The table summarizes the mean nearest-neighbour distance, minimum optical phonon frequency and maximum zone-centre phonon frequency without LO shift computed for 16 crystals of space group C2/m, using the r2SCAN method as implemented in the unnamed plane-wave code.

<table>
<tr><th>crystal</th><th>mean nearest-neighbour distance (Å)</th><th>min. optical phonon at Γ (cm⁻¹)</th><th>max. phonon at Γ, no LO shift (cm⁻¹)</th></tr>
<tr><td>Ba5SeS4</td><td>3.211</td><td>59.86</td><td>214</td></tr>
<tr><td>Mg5SeS4</td><td>2.588</td><td>114.47</td><td>321</td></tr>
<tr><td>In2S3</td><td>2.490</td><td>-58.43</td><td>359</td></tr>
<tr><td>Zn3SnO4</td><td>2.112</td><td>-136.88</td><td>497</td></tr>
<tr><td>Cs2CuAuO2</td><td>2.254</td><td>29.68</td><td>608</td></tr>
<tr><td>Na2HfZnO4</td><td>2.171</td><td>108.24</td><td>619</td></tr>
<tr><td>Tl2CuAuO2</td><td>2.091</td><td>43.87</td><td>622</td></tr>
<tr><td>Sc5In2N7</td><td>2.233</td><td>116.12</td><td>634</td></tr>
<tr><td>InCu7O4</td><td>1.885</td><td>33.72</td><td>657</td></tr>
<tr><td>Mg2CuHg3O6</td><td>1.998</td><td>-38.48</td><td>696</td></tr>
<tr><td>Sr4SnPbO8</td><td>2.171</td><td>-54.19</td><td>704</td></tr>
<tr><td>Mg2TiGeO6</td><td>1.942</td><td>-97.34</td><td>730</td></tr>
<tr><td>Ba2LaTaO6</td><td>2.180</td><td>62.25</td><td>784</td></tr>
<tr><td>Mg2SiGeO6</td><td>1.871</td><td>159.89</td><td>792</td></tr>
<tr><td>Ba2Nb2O7</td><td>1.992</td><td>56.26</td><td>890</td></tr>
<tr><td>HfMoO5</td><td>1.868</td><td>46.58</td><td>978</td></tr>
</table>

The upper end of the mean nearest-neighbour distance range is occupied by Ba5SeS4 (3.211 Å) and the lower end by HfMoO5 (1.868 Å). As a general tendency, crystals whose maximum zone-centre phonon frequency without LO shift is higher have a smaller mean nearest-neighbour distance. This tendency is not followed by Sc5In2N7 and Zn3SnO4. Although the maximum zone-centre phonon frequency without LO shift of Sc5In2N7 is higher (634 cm⁻¹ against 497 cm⁻¹), its mean nearest-neighbour distance of 2.233 Å is larger than the 2.112 Å of Zn3SnO4. Another deviation is observed for Ba2LaTaO6 relative to Tl2CuAuO2. The maximum zone-centre phonon frequency without LO shift of Ba2LaTaO6 is higher, at 784 cm⁻¹ compared with 622 cm⁻¹, whereas its mean nearest-neighbour distance is larger, at 2.180 Å compared with 2.091 Å. Negative entries in the table denote imaginary phonon frequencies, which indicate that the structure is not stable in this form.